**Band gap and effective electron mass calculated for crystals of two elements**

For 9 crystals of two elements we have calculated the band gap and effective electron mass with HLE17, using VASP, and the results are collected in the following table. The geometry of each crystal comes from an earlier relaxation with HSE06+D3, which is a different method from the one used here.

| crystal | band gap (eV) | electron mass (mₑ) |
|---|---|---|
| Bi2Te3 (R-3m) | 0.788 | 0.145 |
| HfSe2 (CdI2 type) | 0.858 | 0.563 |
| HgF (I4/mmm) | 1.901 | 0.416 |
| HgI (I4/mmm) | 1.990 | 0.255 |
| CO2 (Pa-3) | 8.456 | 0.828 |
| Bi2Te3 (R3m) | 0.712 | 0.135 |
| HgBr (I4/mmm) | 2.482 | 0.471 |
| GaSe (R3m) | 1.502 | 0.182 |
| HgCl (I4/mmm) | 2.960 | 0.844 |

The largest effective electron mass in the table belongs to HgCl (0.844 mₑ), the smallest to Bi2Te3 (R3m) (0.135 mₑ). As a broad tendency, the crystals with the larger band gap are also those with the larger effective electron mass, but the tendency admits exceptions. HgI is an exception: its band gap is larger than that of HfSe2 (1.990 eV against 0.858 eV), yet its effective electron mass is smaller, 0.255 mₑ against 0.563 mₑ. Along the series HgF 0.416 mₑ, HgCl 0.844 mₑ, HgBr 0.471 mₑ, HgI 0.255 mₑ, in which a single element moves down its group, the effective electron mass does not change monotonically.